This entry collects maximum shift of a host atom and outward shift of the neighbours for 10 point defects in crystals that contain germanium. The values come from GFN1-xTB calculations carried out in tblite.

| crystal | crystal structure | defect | max. shift of a host atom (Å) | mean outward shift of neighbours (Å) |
|---|---|---|---|---|
| Ge9Sn | Cm | Ge vacancy (site 7 of 9), cell of 29 atoms | 2.13 | -0.54 |
| SiGeSn2 | P3m1 | Ge vacancy (next to 3 Si and 1 Sn), cell of 31 atoms | 1.74 | -0.48 |
| Si3Ge3Sn2 | Cm | Si vacancy (site 1 of 3), cell of 31 atoms | 0.77 | -0.55 |
| Ge5Sn3 | P3m1 | Sn vacancy (site 3 of 3), cell of 31 atoms | 0.44 | -0.40 |
| Si3Ge2C5 | R3m | C vacancy (site 2 of 5), cell of 39 atoms | 0.40 | 0.25 |
| Si4Ge3Sn | P3m1 | Si-on-Sn antisite, cell of 32 atoms | 0.21 | -0.19 |
| Si3Ge | R-3m | Si vacancy (next to 3 Ge and 1 Si), cell of 31 atoms | 0.18 | -0.10 |
| Si2GeN4 | Pm | N vacancy (site 4 of 8), cell of 27 atoms | 0.11 | -0.04 |
| SiGe3 | R-3m | Ge-on-Si antisite, cell of 32 atoms | 0.04 | 0.03 |
| Si2GeSn3 | P3m1 | Ge-on-Si antisite (next to 4 Sn), cell of 24 atoms | 0.04 | 0.03 |

Of the crystals listed, the C vacancy in Si3Ge2C5 has the largest outward shift of the neighbours (0.25 Å) and the Si vacancy in Si3Ge3Sn2 the smallest (-0.55 Å). As a rule, though not always, a larger maximum shift of a host atom comes with a smaller outward shift of the neighbours.

The C vacancy in Si3Ge2C5 and the N vacancy in Si2GeN4 run against this trend. The maximum shift of a host atom of the C vacancy in Si3Ge2C5 is larger (0.40 Å versus 0.11 Å), while its outward shift of the neighbours is larger (0.25 Å versus -0.04 Å). The 6 crystals that contain tin have a mean outward shift of the neighbours of -0.36 Å. For the remainder the mean is 0.03 Å.